For 11 crystals that contain silver we calculated the Fermi velocity and density of states near the Fermi level with PBE, using FLEUR MaX-R8.1, and collected the results in the table below. The crystal structures were relaxed beforehand with a different method, PBEsol. The mean atomic mass is included for reference. It follows from the formula and involves no calculation of the crystal.

| crystal | structure | mean atomic mass (u) | mean Fermi velocity (×10⁵ m/s) | DOS within 0.2 eV of the Fermi level (states/eV per atom) |
|---|---|---|---|---|
| TiAl2Ag | I-4m2 | 52.43 | 3.8 | 0.761 |
| Ag3Sn | Fm-3m | 110.58 | 11.6 | 0.222 |
| Ag2TeSe | R-3m | 105.58 | 8.0 | 0.469 |
| Al2CuAg | Heusler | 56.34 | 8.8 | 0.392 |
| AlAg | I4_1/amd | 67.43 | 10.1 | 0.352 |
| LiInAg2 | Heusler | 84.38 | 12.7 | 0.270 |
| AgPb3 | I4/mmm | 182.37 | 10.0 | 0.419 |
| In2CuAg | P-6m2 | 100.26 | 9.9 | 0.339 |
| AgMo | Pmma | 101.91 | 3.9 | 0.820 |
| Ag2Bi | R-3m | 141.57 | 10.8 | 0.309 |
| ScAg | CsCl type | 76.41 | 4.4 | 0.839 |

The Fermi velocity ranges from 3.8 ×10⁵ m/s for TiAl2Ag to 12.7 ×10⁵ m/s for LiInAg2. As a rule, the density of states near the Fermi level is lower where the Fermi velocity is higher. This is a tendency, not a strict law. ScAg and TiAl2Ag go against this tendency. ScAg has the higher Fermi velocity of the two (4.4 ×10⁵ m/s against 3.8 ×10⁵ m/s), yet its density of states near the Fermi level (0.839 states/eV per atom) is higher than that of TiAl2Ag (0.761 states/eV per atom).